Below are the ionisation energy, mean nearest-neighbour distance, electron affinity and surface energy of 12 films with (100) faces that contain arsenic. All values were calculated at the PBE level with VASP.

| crystal | crystal structure | film | ionisation energy (eV) | mean nearest-neighbour distance (Å) | electron affinity (eV) | surface energy (J/m²) |
|---|---|---|---|---|---|---|
| Na2PdAs2(100) | Cmcm | 12.0 Å | 3.116 | 2.6842 | 2.981 | 0.291 |
| Tl2Ag2AsCl(100) | Pmn2_1 | 6.9 Å | 4.465 | 2.6697 | 3.608 | 0.167 |
| Ga5Sb4As(100) | I-4m2 | 6.5 Å | 4.589 | 2.6292 | 4.485 | 0.484 |
| In3Sb2As(100) | Imm2 | 9.2 Å | 4.679 | 2.7343 | 3.953 | 0.361 |
| In3SbAsP(100) | Imm2 | 4.4 Å | 4.763 | 2.6093 | 3.804 | 0.346 |
| Al6Sb2AsP3(100) | C2 | 18.4 Å | 5.175 | 2.4427 | 4.405 | 0.607 |
| Al2Ga3AsP4(100) | Imm2 | 5.9 Å | 5.472 | 2.3703 | 4.943 | 0.814 |
| Al2GaAs3(100) | I-4m2 | 4.0 Å | 5.496 | 2.4181 | 3.714 | 0.530 |
| Al5As2P3(100) | Imm2 | 7.9 Å | 5.595 | 2.3715 | 4.243 | 0.802 |
| Ga2AsP(100) | Pmn2_1 | 4.0 Å | 5.635 | 2.3425 | 3.723 | 0.453 |
| B3AsN2(100) | Imm2 | 8.6 Å | 5.716 | 1.6295 | 4.188 | 0.117 |
| InAuAsCl(100) | Pmn2_1 | 6.1 Å | 6.412 | 2.4640 | 5.744 | -0.091 |

The highest ionisation energy in the table belongs to InAuAsCl(100) (6.412 eV), and the lowest to Na2PdAs2(100) (3.116 eV). The ionisation energy and the mean nearest-neighbour distance broadly move in opposite directions. Crystals with a higher ionisation energy mostly have a smaller mean nearest-neighbour distance. Compare InAuAsCl(100) with Al2Ga3AsP4(100). The ionisation energy is 6.412 eV for InAuAsCl(100) and 5.472 eV for Al2Ga3AsP4(100), so it is higher for InAuAsCl(100), yet the mean nearest-neighbour distance of InAuAsCl(100), 2.4640 Å, is larger than the 2.3703 Å of Al2Ga3AsP4(100). Although the ionisation energy is almost identical for Ga2AsP(100) (5.635 eV) and B3AsN2(100) (5.716 eV), the mean nearest-neighbour distance differs markedly: 2.3425 Å against 1.6295 Å.